None of the values in this table are measured. The densities of states near the Fermi level of these 19 crystals of space group P-3m1 come from LDA (VWN) calculations carried out in FLEUR. Before these calculations, the structures had been relaxed with PBE, which is not the method used for the values here. The mean atomic mass in the table is not a calculated result. It follows directly from the chemical formula.

```
crystal    DOS within 0.2 eV of the Fermi level (states/eV per atom)  mean atomic mass (u)
LiAuSi2B2                                                      0.160                  46.9
Ir2Si3                                                         0.238                  93.7
ZrAlN2                                                         0.248                  36.6
HfTa2C3                                                        0.284                  96.1
ZrMoN2                                                         0.327                  53.8
ZrTi2N3                                                        0.371                  38.2
ZrNb2CN2                                                       0.383                  52.8
HfNb2N3                                                        0.421                  67.7
ZrTiN2                                                         0.442                  41.8
Ti2NbN3                                                        0.450                  38.4
TaNb2N3                                                        0.457                  68.1
Ni2Si3                                                         0.472                  40.3
Pd2Si3                                                         0.479                  59.4
Nb2MoN3                                                        0.571                  54.0
Nb2VCN2                                                        0.620                  46.1
Al3Co2Ni                                                       0.693                  42.9
ZrRuN2                                                         0.730                  55.1
TaNb2P3                                                        0.731                  76.6
CoRu4                                                          0.933                  92.6
```

The mean atomic mass and the density of states near the Fermi level of these crystals do not follow each other in any clear way.